### Computed volume per atom, density and band gap for crystals with the zinc-blende structure

Table 1 lists the volume per atom, density and band gap of 9 crystals with the zinc-blende structure, calculated at the r2SCANh level with VASP. Unlike the other columns, the mean atomic mass is obtained from the formula rather than from the calculations.

| crystal | mean atomic mass (u) | volume per atom (Å³) | density (g/cm³) | band gap (eV) |
|---|---|---|---|---|
| CdTe | 120 | 35.284 | 5.648 | 1.6 |
| GaSb | 96 | 28.625 | 5.554 | 1.0 |
| CdSe | 96 | 28.942 | 5.490 | 1.6 |
| RbBr | 83 | 57.938 | 2.370 | 5.3 |
| ZnSe | 72 | 22.723 | 5.274 | 2.5 |
| CaSe | 60 | 35.273 | 2.802 | 4.2 |
| KBr | 60 | 50.174 | 1.969 | 5.5 |
| ZnS | 49 | 19.554 | 4.137 | 3.4 |
| KCl | 37 | 43.143 | 1.435 | 6.0 |

At 5.648 g/cm³, the density of CdTe is the highest in the table. That of KCl, 1.435 g/cm³, is the lowest. With few exceptions, the band gap is smaller where the density is higher. For CdTe and GaSb, the trend does not hold: the density is 5.648 g/cm³ for CdTe and 5.554 g/cm³ for GaSb, whereas the band gap is 1.6 eV and 1.0 eV, respectively, so the band gap of CdTe is larger.